Using VASP with PBEsol, the densities were calculated for 6 crystals of space group P1 that contain phosphorus, and the results are gathered in the table. The mean atomic mass is not a calculated result but follows directly from the chemical formula.

| crystal | density (g/cm³) | mean atomic mass (u) |
|---|---|---|
| CsPbP | 5.2 | 123.7 |
| Ga2SbP3 | 4.9 | 59.0 |
| InP4 | 4.0 | 47.7 |
| AlGa3P4 | 3.7 | 45.0 |
| Al2SbP3 | 4.0 | 44.8 |
| Al8B4P9N3 | 2.7 | 24.2 |

Broadly, crystals with a higher density also tend to have a higher mean atomic mass. Not every crystal follows this pattern. Compare Al2SbP3 and AlGa3P4, whose density values are 4.0 g/cm³ and 3.7 g/cm³, respectively. Although the density of Al2SbP3 is higher, its mean atomic mass (44.8 u) is lower than that of AlGa3P4 (45.0 u). A volume per atom of 20.2 Å³ for AlGa3P4, against 18.6 Å³ for Al2SbP3, is why AlGa3P4 ends up less dense even though its atoms are heavier. Density is mean atomic mass divided by volume per atom, and here the volume difference outweighs the mass difference. At one end of the range sits CsPbP, with a density of 5.2 g/cm³. At the other end is Al8B4P9N3, with 2.7 g/cm³.